**Formation energy and volume per atom of crystals that contain gallium**

Below you will find 10 crystals that contain gallium, each with its formation energy and volume per atom as calculated in UPET with PET-OMat-S+D3(BJ).

| crystal | formation energy (eV/atom) | volume per atom (Å³) |
|---|---|---|
| ScAlGaN3 (P3m1) | -1.1883 | 9.666 |
| GaAlN2 (Cm) | -1.0822 | 10.951 |
| Ga2InN3 (Cm) | -0.3785 | 12.842 |
| GaIn5N6 (P3m1) | -0.1052 | 15.054 |
| Zn2Ga2S5 (P-3m1) | -0.6449 | 17.508 |
| Ga3As2N (I-4m2) | -0.1642 | 18.524 |
| Ga2BAs3 (P3m1) | -0.0181 | 19.748 |
| Ga4InP5 (I-4) | -0.3549 | 21.145 |
| Ga2SbP (P-4m2) | -0.1780 | 24.297 |
| Ga5BiSb4 (R3m) | -0.0440 | 29.479 |

The formation energy and the volume per atom mostly move together in this table, with a higher formation energy usually meaning a larger volume per atom. Compare GaIn5N6 with Ga4InP5: the formation energy is -0.1052 eV/atom for GaIn5N6 and -0.3549 eV/atom for Ga4InP5, so GaIn5N6 has the higher formation energy. Even so, its volume per atom of 15.054 Å³ is smaller than the 21.145 Å³ of Ga4InP5. The formation energy ranges from -1.1883 eV/atom for ScAlGaN3 up to -0.0181 eV/atom for Ga2BAs3.